# The gap between filled and empty levels, maximum atomic spin moment and change in volume per atom of point defects in crystals that contain vanadium

I ran PBEsol calculations in the unnamed code for 8 point defects in crystals that contain vanadium, and the table collects the resulting gap between filled and empty levels, maximum atomic spin moment and change in volume per atom.

| crystal | crystal structure | defect | gap between filled and empty levels (eV) | max. spin moment of an atom (μB) | change in volume (%) |
|---|---|---|---|---|---|
| LaVO4 | P2_1/c | Ti-doped, cell of 24 atoms | 0.022 | 0.302 | 1.19 |
| LuVO4 | I4_1/amd | 12.5% P | 0.203 | 0.351 | 12.80 |
| Ca2VO3 | C2/m | Cr-doped, cell of 48 atoms | 0.231 | 3.142 | 0.37 |
| VSeO4 | P2_1/c | 6.25% Cl | 0.000 | 0.932 | 0.51 |
| Sr3V2O8 | R-3m | P-doped, cell of 52 atoms | 0.548 | 0.378 | 3.78 |
| NaV3O8 | P2_1/m | 16.7% Hf | 0.000 | 0.417 | 4.48 |
| NbVO5 | Cc | N-doped, cell of 28 atoms | 0.383 | 0.502 | 0.57 |
| CaV2O5 | Pmmn | N-doped, cell of 32 atoms | 0.088 | 0.733 | -0.15 |

As a rule of thumb, the change in volume per atom and the maximum atomic spin moment pull in opposite directions here: where the change in volume per atom is larger, the maximum atomic spin moment tends to be smaller. NaV3O8 with 16.7% Hf and Ti-doped LaVO4 break the pattern. With 4.48 %, NaV3O8 with 16.7% Hf has the larger change in volume per atom (against 1.19 % for Ti-doped LaVO4), while its maximum atomic spin moment of 0.417 μB is larger than the 0.302 μB of Ti-doped LaVO4. LuVO4 with 12.5% P has the largest change in volume per atom here (12.80 %), while N-doped CaV2O5 sits at the other end with -0.15 %.